### Results for crystals of four elements: shear modulus and mean nearest-neighbour distance

The table lists shear modulus and mean nearest-neighbour distance for 14 crystals of four elements, calculated with PBE in GPAW. The column of mean atomic mass needs no calculation, since the formula fixes it. Some of these crystals exist only on paper, and calculations of this kind do not show which can be made.

| crystal | mean atomic mass (u) | shear modulus (GPa) | mean nearest-neighbour distance (Å) |
|---|---|---|---|
| ZrSi2SnO8 (Immm) | 33 | 118.46 | 1.86 |
| LaTiBiO6 (P312) | 55 | 44.94 | 2.06 |
| Ba2ZrTiO6 (Fm-3m) | 51 | 98.46 | 2.20 |
| CuSnPF (P4/mmm) | 58 | 35.66 | 2.27 |
| AlGa2BAs4 (Pm) | 60 | 48.25 | 2.30 |
| AlGaInAs3 (Imm2) | 73 | 34.05 | 2.53 |
| ZnIn4HgS8 (F-43m) | 70 | 23.85 | 2.54 |
| AlGa2Sb2As (Imm2) | 81 | 31.47 | 2.60 |
| CaCdSeS (Pmm2) | 66 | 8.46 | 2.65 |
| CaMgHf2P4 (P4/mmm) | 68 | 60.21 | 2.68 |
| Cs2CaZnBr6 (Fm-3m) | 85 | 10.72 | 2.94 |
| LaMgAlAu (F-43m) | 97 | 16.41 | 3.12 |
| NaCaLaI6 (P312) | 107 | 7.04 | 3.19 |
| CsBaBr2Cl (P4/mmm) | 93 | 6.35 | 3.35 |

Where the shear modulus is higher, the mean nearest-neighbour distance is usually smaller. One case against the tendency is CaMgHf2P4 versus AlGaInAs3: shear modulus 60.21 GPa against 34.05 GPa, but mean nearest-neighbour distance 2.68 Å against 2.53 Å, so the mean nearest-neighbour distance of CaMgHf2P4 is larger. Compared with CaCdSeS, LaMgAlAu too has a higher shear modulus (16.41 GPa to 8.46 GPa) and yet a larger mean nearest-neighbour distance (3.12 Å to 2.65 Å). Averaged over the 3 crystals that contain oxygen, the shear modulus is 87.29 GPa. For the rest it is 25.68 GPa.